### Table of substitution energy and distance to the site's neighbours for point defects in crystals that contain mercury

Below you find the substitution energy and distance to the site's neighbours for 14 point defects in crystals that contain mercury. The numbers are calculated values. We used PBEsol in VASP.

| crystal | crystal structure | defect | substitution energy (eV) | mean distance to neighbours (Å) |
|---|---|---|---|---|
| CaHgGeSb2 | P-6m2 | Na-doped, cell of 30 atoms | 1.2 | 3.573 |
| ZrHg3 | Cu3Au type | Cu-doped, cell of 32 atoms | 1.8 | 3.050 |
| MgHgTeSe | R3m | I-doped, cell of 32 atoms | −0.1 | 3.046 |
| Cd2HgTe3 | Pm | In-doped, cell of 24 atoms | 0.6 | 2.860 |
| ZnHgTeSe | P3m1 | Sb-doped, cell of 36 atoms | 0.8 | 2.665 |
| Na4HgP2 | R-3m | Sn-doped, cell of 28 atoms | 1.4 | 2.646 |
| CdHgS2 | P6_3mc | Se-doped, cell of 32 atoms | 0.1 | 2.620 |
| Cd2HgSeS2 | P3m1 | In-doped, cell of 24 atoms | 0.4 | 2.590 |
| Mg2Zn3HgS6 | P3m1 | In-doped, cell of 36 atoms | 1.3 | 2.556 |
| MgHg2Te2S | P3m1 | Sb-doped, cell of 24 atoms | 2.8 | 2.555 |
| Cu2HgSnS4 | I-42m | Cd-doped, cell of 32 atoms | −0.8 | 2.529 |
| Hg2TeSe | P3m1 | Al-doped, cell of 36 atoms | −0.6 | 2.515 |
| HgTe | zinc blende | P-doped, cell of 32 atoms | 0.8 | 2.475 |
| Zn5HgSe3S3 | P3m1 | Al-doped, cell of 36 atoms | 0.7 | 2.420 |

Sb-doped MgHg2Te2S has the highest substitution energy in the table, at 2.8 eV. Cd-doped Cu2HgSnS4 has the lowest substitution energy, at −0.8 eV. Knowing the distance to the site's neighbours of a crystal in this table does not tell you much about its substitution energy. In-doped Mg2Zn3HgS6 (2.556 Å) and Al-doped Hg2TeSe (2.515 Å) are nearly level in the distance to the site's neighbours. In the substitution energy they are clearly apart, at 1.3 eV and −0.6 eV.